**Films with (10-10) faces: density of states near the Fermi level, work function and maximum atomic spin moment**

For this exercise, 7 films with (10-10) faces were calculated with LDA in SIESTA 5.4.2, and the table gives their density of states near the Fermi level, work function and maximum atomic spin moment. These calculations start from structures that had already been relaxed with PBE.

| crystal | crystal structure | film | DOS within 0.2 eV of the Fermi level (states/eV per atom) | work function (eV) | max. spin moment of an atom (μB) |
|---|---|---|---|---|---|
| MnTe(10-10) | NiAs type | 14.6 Å | 0.75 | 4.88 | 4.11 |
| FeTe(10-10) | NiAs type | 10.7 Å | 1.24 | 4.77 | 2.30 |
| FeNi(10-10) | R-3m | 3.6 Å | 1.24 | 4.63 | 2.95 |
| CoAg(10-10) | R-3m | 4.7 Å | 1.54 | 4.83 | 1.89 |
| CrSb(10-10) | NiAs type | 10.4 Å | 0.50 | 4.95 | 3.33 |
| MnFeTe2(10-10) | P-3m1 | 10.8 Å | 1.01 | 4.76 | 3.84 |
| MnZnTe2(10-10) | P-3m1 | 14.2 Å | 0.43 | 5.04 | 4.35 |

Here the work function and the density of states near the Fermi level tend to move in opposite directions. Not every pair follows this. Although CoAg(10-10) has a larger work function than MnFeTe2(10-10) (4.83 eV against 4.76 eV), its density of states near the Fermi level is higher (1.54 states/eV per atom against 1.01 states/eV per atom). A mean work function of 4.72 eV is found for the 3 crystals that contain iron, and one of 4.92 eV for the rest.